For 18 films with (010) faces, the work function, density of states near the Fermi level and surface energy were calculated with PBEsol using VASP. The results are collected in the following table.

| crystal | crystal structure | film | work function (eV) | DOS within 0.2 eV of the Fermi level (states/eV per atom) | surface energy (J/m²) |
|---|---|---|---|---|---|
| Cu2Pt(010) | P2_1/m | 6.8 Å | 4.7 | 0.50 | 2.1 |
| ZrSi(010) | Pnma | 5.7 Å | 3.8 | 0.43 | 2.0 |
| TaMo(010) | Cmmm | 6.9 Å | 4.8 | 0.94 | 2.9 |
| Ru2P(010) | Pnma | 5.8 Å | 5.0 | 1.13 | 2.4 |
| TiO(010) | C2/m | 8.3 Å | 2.8 | 0.40 | 1.3 |
| Ti2VCN2(010) | Immm | 8.3 Å | 3.4 | 0.38 | 1.5 |
| LiTi2O4(010) | Imm2 | 8.0 Å | 3.1 | 0.31 | 0.8 |
| HfTiW2O8(010) | Cmmm | 3.4 Å | 4.7 | 0.64 | 1.4 |
| ZrHf3N4(010) | C2/m | 4.8 Å | 3.6 | 0.63 | 3.1 |
| Al2CuRh(010) | C2/m | 5.7 Å | 4.3 | 0.56 | 1.8 |
| HfTa3(010) | Cmmm | 9.5 Å | 4.5 | 1.55 | 2.2 |
| NiPt5SiGe3(010) | Amm2 | 5.2 Å | 5.1 | 0.44 | 1.4 |
| Fe2Ni(010) | Immm | 8.4 Å | 4.5 | 1.00 | 2.7 |
| AlMo3(010) | Immm | 8.8 Å | 4.8 | 0.86 | 2.7 |
| Ni2Pd4Si3(010) | Amm2 | 15.9 Å | 4.8 | 0.28 | 2.1 |
| Nb2W3(010) | Fmmm | 4.5 Å | 4.6 | 1.17 | 3.1 |
| WMo2(010) | Cmmm | 20.0 Å | 4.8 | 0.67 | 3.3 |
| AgMo(010) | P2_1/m | 8.2 Å | 4.5 | 0.61 | 2.0 |

A higher density of states near the Fermi level generally goes together with a higher surface energy in this table. Comparing HfTiW2O8(010) with Ni2Pd4Si3(010) gives a counterexample. The density of states near the Fermi level is higher for HfTiW2O8(010) (0.64 states/eV per atom against 0.28 states/eV per atom), while the surface energy is lower (1.4 J/m² against 2.1 J/m²). Of the crystals in the table, HfTa3(010) has the highest density of states near the Fermi level (1.55 states/eV per atom) and Ni2Pd4Si3(010) the lowest (0.28 states/eV per atom).